## Change in volume per atom and distance to the site's neighbours for a set of point defects in crystals that contain nitrogen

For 16 point defects in crystals that contain nitrogen I calculated the change in volume per atom and distance to the site's neighbours with r2SCAN, running the calculations in VASP. The table lists the results.

| crystal | crystal structure | defect | change in volume (%) | mean distance to neighbours (Å) |
|---|---|---|---|---|
| TaNbCN | P3m1 | 25% Se | 8.0 | 2.444 |
| Ga3AsN2 | P3m1 | S-doped, cell of 24 atoms | 6.3 | 2.401 |
| ScInN2 | P2/m | 8.33% Se | 6.3 | 2.546 |
| ScAlInN3 | P3m1 | 16.7% O | 4.1 | 2.494 |
| GaInN2 | P3m1 | S-doped, cell of 36 atoms | 3.6 | 2.436 |
| HfTiVN3 | P-3m1 | 25% Zr | 2.1 | 2.262 |
| Zr3CN2 | P-6m2 | Cl-doped, cell of 36 atoms | 1.9 | 2.521 |
| Ti3NbN4 | Cmmm | 25% C | 1.6 | 2.127 |
| Ti5NbN6 | P-3m1 | 16.7% C | 1.1 | 2.145 |
| InN | zinc blende | Hg-doped, cell of 32 atoms | 0.7 | 2.295 |
| Zn2SiSnN4 | Pc | 25% Al | 0.5 | 1.891 |
| Zr3HfN4 | Pm-3m | C-doped, cell of 64 atoms | 0.3 | 2.261 |
| B2PN | R3m | Si-doped, cell of 28 atoms | 0.0 | 1.921 |
| TiNb7N8 | Pmm2 | 14.3% Ta | 0.0 | 2.198 |
| NbN | WC type | 5.56% Ta | 0.0 | 2.218 |
| B3AsN2 | P3m1 | S-doped, cell of 24 atoms | −1.3 | 1.976 |

As a rule, the distance to the site's neighbours is larger where the change in volume per atom is larger, though not in every case. Against this tendency, the distance to the site's neighbours of S-doped Ga3AsN2 (2.401 Å) is smaller than that of Cl-doped Zr3CN2 (2.521 Å), although S-doped Ga3AsN2 has a larger change in volume per atom (6.3 % against 1.9 %). I see the same kind of exception for Ti3NbN4 with 25% C and C-doped Zr3HfN4. With 1.6 %, Ti3NbN4 with 25% C has a larger change in volume per atom than C-doped Zr3HfN4 with 0.3 %, but its distance to the site's neighbours of 2.127 Å is smaller than the 2.261 Å of C-doped Zr3HfN4.